### Calculated maximum shift of a host atom and defect formation energy for point defects in crystals that contain germanium

The table below covers 19 point defects in crystals that contain germanium. Its columns give the maximum shift of a host atom and defect formation energy. None of these values was measured. They come from SevenNet-0 calculations in SevenNet 0.13.0.

```
crystal      crystal structure                                                                                defect  max. shift of a host atom (Å)  defect formation energy (eV)
Si7Ge                    P-43m                                                   Si-on-Ge antisite, cell of 32 atoms                          0.048                           0.0
Si4GeSn                 C222_1                           Ge-on-Si antisite (next to 2 Ge and 2 Sn), cell of 24 atoms                          0.065                          −0.1
Ge                    P6_3/mmc           Ge interstitial, +1.5% biaxial strain in the (0001) plane, cell of 37 atoms                          0.082                           1.2
Si5GeN8                    I-4                                     Ge-on-Si antisite (site 1 of 2), cell of 28 atoms                          0.099                           2.2
Hf4Ni4Si3Ge              P-43m                                     Ni-on-Hf antisite (site 1 of 2), cell of 24 atoms                          0.107                           2.7
Mg2SiGeO6                   R3                                                   Si-on-Ge antisite, cell of 40 atoms                          0.109                          −2.8
HfGe2N4                    R3m                                     Ge-on-Hf antisite (6-fold site), cell of 28 atoms                          0.117                           3.9
ZnGeAsN                   P3m1                                                   As-on-Ge antisite, cell of 36 atoms                          0.145                           0.4
Si3GeSn2N8                  C2                                                   Ge-on-Sn antisite, cell of 28 atoms                          0.172                          −0.7
GeC7                     P-43m                                                     Li interstitial, cell of 33 atoms                          0.177                           4.5
ZrHfGe2O8                  I-4                                            Ge vacancy (site 2 of 2), cell of 23 atoms                          0.210                          10.9
Si3Ge3N8                    R3                                   N vacancy (next to 2 Ge and 1 Si), cell of 27 atoms                          0.217                           2.5
Ge4SnC3                   P3m1                                                          Sn vacancy, cell of 31 atoms                          0.244                           2.5
SiGe3                     P3m1                                            Ge vacancy (site 4 of 9), cell of 35 atoms                          0.316                           1.4
SiGe                      Imm2                                  Ge vacancy (next to 3 Ge and 1 Si), cell of 31 atoms                          0.325                           1.7
HfGeSn2O8                 Cmm2                                             O vacancy (site 3 of 4), cell of 23 atoms                          0.769                           3.9
Si8Ge5Sn                   R3m                                                     Ge interstitial, cell of 43 atoms                          1.815                           1.5
SiGe5Sn2                  P3m1  Ge vacancy (site 1 of 5), −2.4% biaxial strain in the (0001) plane, cell of 31 atoms                          2.065                           0.3
SiGeSn2                    R3m                                                          Ge vacancy, cell of 27 atoms                          2.257                          −0.3
```

Sort the crystals by the defect formation energy, and the maximum shift of a host atom shows no clear pattern. Among the crystals that contain tin, 7 in all, the mean maximum shift of a host atom is 1.055 Å. Among the others it is 0.163 Å. The maximum shift of a host atom spans a range from 0.048 Å for the Si-on-Ge antisite in Si7Ge to 2.257 Å for the Ge vacancy in SiGeSn2.

Each defect is neutral. Its energy is counted for atoms exchanged with the pure elements.